Here are 7 films that contain zirconium. The work function, mean nearest-neighbour distance and density of states near the Fermi level in each row come from PBEsol calculations run in the unnamed code.

```
crystal           crystal structure                     film  work function (eV)  mean nearest-neighbour distance (Å)  DOS within 0.2 eV of the Fermi level (states/eV per atom)
ZrC(110)                  rock salt                    6.6 Å                3.06                               2.1710                                                      0.249
ZrCoBC(100)                       –  10 Å, Co at the surface                4.43                               1.8216                                                      0.505
ZrCrCN(11-20)                  P3m1                    9.1 Å                3.00                               1.9388                                                      0.586
ZrTaNb2N4(11-20)               P3m1                    4.5 Å                3.94                               2.0293                                                      0.763
Zr2Cu(110)                     C2/m                   12.0 Å                3.45                               2.6215                                                      1.120
ZrMn2(10-10)               P6_3/mmc                    4.2 Å                3.56                               2.4466                                                      1.387
Zr3AlIn2(110)                P4/mmm                    4.4 Å                3.78                               2.9457                                                      1.991
```

Crystals with a larger mean nearest-neighbour distance mostly have a higher density of states near the Fermi level too. ZrCrCN(11-20) and ZrC(110) are one counterexample. The mean nearest-neighbour distance of ZrC(110) (2.1710 Å) is larger than that of ZrCrCN(11-20) (1.9388 Å), but the density of states near the Fermi level of ZrC(110) (0.249 states/eV per atom) is lower than that of ZrCrCN(11-20) (0.586 states/eV per atom).